For 9 crystals that contain selenium, the table gives the maximum zone-centre phonon frequency without LO shift and elastic constant C33 as calculated with SevenNet-0. The calculations were run in SevenNet.

| crystal | structure | max. phonon at Γ, no LO shift (cm⁻¹) | C33 (GPa) |
|---|---|---|---|
| Li3LaSeC | P3m1 | 575 | 108.14 |
| MgZn2SeS2 | P3m1 | 332 | 107.44 |
| InCuSe2 | P6_3/mmc | 324 | 160.23 |
| CuPSe2 | R3m | 324 | 51.19 |
| AlGaIn2Se6 | R3 | 260 | 68.53 |
| TaCdSe2 | P-6m2 | 258 | 100.09 |
| Ti4TeSe3 | P-6m2 | 254 | 191.34 |
| ZrHf2TiSe8 | I-42m | 236 | 126.53 |
| Hg2SeS | R-3m | 160 | 79.13 |

Knowing the elastic constant C33 of a crystal in this set says little about its maximum zone-centre phonon frequency without LO shift. At 191.34 GPa, the elastic constant C33 of Ti4TeSe3 is the highest in this set, while CuPSe2 has the lowest elastic constant C33, 51.19 GPa.